### Table of density, lattice parameter a and minimum optical phonon frequency for crystals of space group I4_1md

The density, lattice parameter a and minimum optical phonon frequency in this table were calculated for 7 crystals of space group I4_1md with MACE-MPA-0+D3(BJ). The calculations were run in MACE.

| crystal | density (g/cm³) | a (Å) | min. optical phonon at Γ (cm⁻¹) |
|---|---|---|---|
| TiSiO4 | 4.2 | 6.19 | 153.79 |
| As2TeS2 | 4.3 | 6.43 | -30.46 |
| SnSiO4 | 5.8 | 6.40 | 121.28 |
| ScAgSeO | 6.0 | 5.16 | -242.37 |
| Bi2TeS2 | 6.4 | 7.00 | -36.83 |
| YAgSeO | 6.4 | 5.31 | -199.66 |
| LuAgSeO | 8.7 | 5.23 | -152.77 |

As a rule, though with some exceptions, the crystals with the higher minimum optical phonon frequencies have the lower densities. For LuAgSeO (minimum optical phonon frequency -152.77 cm⁻¹, density 8.7 g/cm³) and ScAgSeO (minimum optical phonon frequency -242.37 cm⁻¹, density 6.0 g/cm³), the tendency fails: the higher minimum optical phonon frequency belongs to LuAgSeO, yet its density is higher. At 153.79 cm⁻¹, the minimum optical phonon frequency of TiSiO4 is the highest listed here. The lowest value, -242.37 cm⁻¹, is that of ScAgSeO. Among the 3 crystals that contain selenium, the minimum optical phonon frequency averages -198.27 cm⁻¹, while the others average 51.95 cm⁻¹. Negative entries in the phonon table are used to denote imaginary frequencies. Where such a frequency appears, the structure is not stable as given. Calculations of this kind do not show whether all of these crystals can be made, and some of them exist only on paper.